## A look at maximum atomic spin moment and density in crystals that contain indium

What follows are the calculated maximum atomic spin moment and density of 14 crystals that contain indium. The method was PBEsol, and the program was VASP 6.6.1.

| crystal | structure | max. spin moment of an atom (μB) | density (g/cm³) |
|---|---|---|---|
| TiInF4 | P-43m | 0.87 | 3.01 |
| MnInF3 | R3m | 4.56 | 5.00 |
| Li4In2CoAg | R3m | 0.46 | 5.66 |
| MnIn2FeO6 | P-6m2 | 3.89 | 6.20 |
| InNi2AsO6 | R3 | 1.37 | 6.53 |
| NbVIn2O6 | R-3 | 1.42 | 6.74 |
| In8CdFe | C222 | 1.75 | 7.49 |
| GdInFeO4 | I4mm | 6.76 | 7.61 |
| CeZn2In3Rh | P-4m2 | 0.50 | 8.15 |
| ScInCo6N2 | P4/mmm | 0.91 | 8.28 |
| InFe6Si | R-3m | 2.42 | 8.41 |
| Mn6InSnC2 | P4/mmm | 1.29 | 8.54 |
| SmIn5Rh | P4/mmm | 5.42 | 8.63 |
| ErIn5Rh | P4/mmm | 2.42 | 9.03 |

At the top of the maximum atomic spin moment scale sits GdInFeO4, with 6.76 μB. At the bottom sits Li4In2CoAg, with 0.46 μB. Sorting the crystals by density does not sort them by maximum atomic spin moment in any recognisable way. In8CdFe and GdInFeO4 have nearly the same density, 7.49 g/cm³ and 7.61 g/cm³. Their maximum atomic spin moment differs clearly, 1.75 μB against 6.76 μB.